This step of the workflow collects the gap between filled and empty levels and maximum atomic spin moment of 9 point defects in crystals that contain silicon, each calculated with DD-RSH-CAM using VASP 6.6.1. Before these calculations, the structures had been relaxed with a different method, r2SCAN.

| crystal | crystal structure | defect | gap between filled and empty levels (eV) | max. spin moment of an atom (μB) |
|---|---|---|---|---|
| MgSiO3 | C2/c | 25% Sb | 3.482 | 0.321 |
| Sc2Si2O7 | C2/m | 16.7% Pb | 2.601 | 0.347 |
| Si2N2O | Cmc2_1 | V-doped, cell of 40 atoms | 5.941 | 1.021 |
| Si3Ge3N8 | R3 | Bi-doped, cell of 28 atoms | 1.734 | 0.264 |
| SiC | P6_3mc | 3.12% O | 1.094 | 0.000 |
| SiO2 | rutile | 6.25% H | 2.937 | 0.216 |
| In2Si2O7 | Fd-3m | Zn-doped, cell of 44 atoms | 0.000 | 0.208 |
| ZnSiO3 | R-3 | In-doped, cell of 40 atoms | 0.000 | 0.161 |
| Mg2SiO4 | Cmc2_1 | B-doped, cell of 42 atoms | 5.821 | 0.684 |

In this table, a larger gap between filled and empty levels mostly goes along with a larger maximum atomic spin moment. Zn-doped In2Si2O7 and SiC with 3.12% O are one counterexample. The gap between filled and empty levels of SiC with 3.12% O (1.094 eV) is larger than that of Zn-doped In2Si2O7 (0.000 eV), but the maximum atomic spin moment of SiC with 3.12% O (0.000 μB) is smaller than that of Zn-doped In2Si2O7 (0.208 μB).